The table below lists the volume per atom, bulk modulus and maximum zone-centre phonon frequency without LO shift of 7 crystals that contain tungsten, calculated with MACE-MPA-0 in MACE 0.3.16.

| crystal | structure | volume per atom (Å³) | bulk modulus (GPa) | max. phonon at Γ, no LO shift (cm⁻¹) |
|---|---|---|---|---|
| TiTaWN3 | Pm | 10.15 | 335.7 | 503 |
| TaCo3Ru3W | P4mm | 13.44 | 272.8 | 225 |
| NbCo6W | P-6m2 | 11.91 | 249.3 | 265 |
| Co3Ru2W | P3m1 | 12.95 | 243.8 | 236 |
| Co3W3SiGe2 | P-6 | 13.00 | 230.5 | 396 |
| Nb3Pd4WSi4 | Pm | 14.67 | 217.9 | 339 |
| HfWSi4 | P2/c | 14.69 | 198.8 | 357 |

The volume per atom ranges from 10.15 Å³ for TiTaWN3 to 14.69 Å³ for HfWSi4. There is a general tendency for the volume per atom to be smaller in crystals whose bulk modulus is higher, with some departures.

This does not hold for TaCo3Ru3W and Co3Ru2W. Although the bulk modulus of TaCo3Ru3W is higher (272.8 GPa compared with 243.8 GPa), its volume per atom is larger (13.44 Å³ compared with 12.95 Å³). The 3 crystals that contain silicon have a mean volume per atom of 14.12 Å³, against 12.11 Å³ for the others.